## Calculated longitudinal speed of sound, transverse speed of sound and elastic constant C44 for crystals of three elements

For 9 crystals of three elements, the longitudinal speed of sound, transverse speed of sound and elastic constant C44 were computed at the PBEsol+D3(BJ) level in VASP 6.6.1 and are listed here. The mean atomic mass was not a result of the calculations. It follows from the formula.

```
crystal           longitudinal speed of sound (km/s)  transverse speed of sound (km/s)  C44 (GPa)  mean atomic mass (u)
ZnBeS2 (P-4m2)                                  6.60                             3.636      61.80                 34.63
CuInS2 (P-4m2)                                  4.84                             2.252      34.11                 60.62
Ga4SbAs3 (P-43m)                                4.72                             2.695      50.97                 78.18
InCuSe2 (P-4m2)                                 4.06                             1.903      30.30                 84.08
Sr3BiN (Pm-3m)                                  4.27                             2.679      40.89                 97.17
Sr3BiP (Pm-3m)                                  3.85                             2.318      16.33                100.56
In4SbAs3 (P-43m)                                3.88                             2.006      31.12                100.73
Sr3BiAs (Pm-3m)                                 3.62                             2.152      13.53                109.35
ZnCd3Te4 (P-43m)                                3.40                             1.614      22.33                114.13
```

The highest longitudinal speed of sound in the table was found for ZnBeS2, at 6.60 km/s. The lowest longitudinal speed of sound was that of ZnCd3Te4, at 3.40 km/s. Crystals with a higher longitudinal speed of sound mostly had a lower mean atomic mass, though not in every case. Comparing Sr3BiN with InCuSe2 gave an exception. Sr3BiN had a higher longitudinal speed of sound, 4.27 km/s against 4.06 km/s, and still a mean atomic mass that was higher, 97.17 u against 84.08 u. The longitudinal speed of sound fell steadily along Sr3BiN 4.27 km/s, Sr3BiP 3.85 km/s, Sr3BiAs 3.62 km/s, a series in which one element was replaced by the next one down its group.